**Computed volume per atom, formation energy and density across crystals of space group P3m1**

For 9 crystals of space group P3m1, we calculated the volume per atom, formation energy and density with PBE as implemented in GPAW 26.7.0.

| crystal | volume per atom (Å³) | formation energy (eV/atom) | density (g/cm³) |
|---|---|---|---|
| Al2CuGeC | 15.04 | 0.2597 | 4.46 |
| K5Ag3 | 51.37 | 0.0949 | 2.10 |
| Rb5Ag3 | 59.29 | 0.0940 | 2.63 |
| Cs5Ag3 | 68.96 | 0.0854 | 2.97 |
| SiGe | 22.07 | 0.0319 | 3.79 |
| InCuAu | 18.05 | 0.0005 | 11.51 |
| AlGaIn4Sb6 | 34.05 | -0.1282 | 5.23 |
| HfTa2NbAl2Co6 | 13.55 | -0.3622 | 10.63 |
| MgGeO2 | 15.59 | -1.6315 | 3.43 |

There is a tendency for the volume per atom to be smaller where the density is higher. A departure from this pattern appears for AlGaIn4Sb6 and MgGeO2. The density is higher for AlGaIn4Sb6 (5.23 g/cm³) than for MgGeO2 (3.43 g/cm³), yet the volume per atom is larger for AlGaIn4Sb6 (34.05 Å³) than for MgGeO2 (15.59 Å³).

The higher density of AlGaIn4Sb6 relative to MgGeO2 arises despite its larger volume per atom. It follows from the heavier atoms of AlGaIn4Sb6. Their mean mass is 107.21 u, compared with 32.23 u for MgGeO2. As density equals mean atomic mass over volume per atom, this explains the result. Of all crystals listed, InCuAu has the highest density (11.51 g/cm³), while K5Ag3 has the lowest density (2.10 g/cm³). The series K5Ag3 2.10 g/cm³, Rb5Ag3 2.63 g/cm³, Cs5Ag3 2.97 g/cm³ replaces one element by the next one down its group. The density rises with each replacement.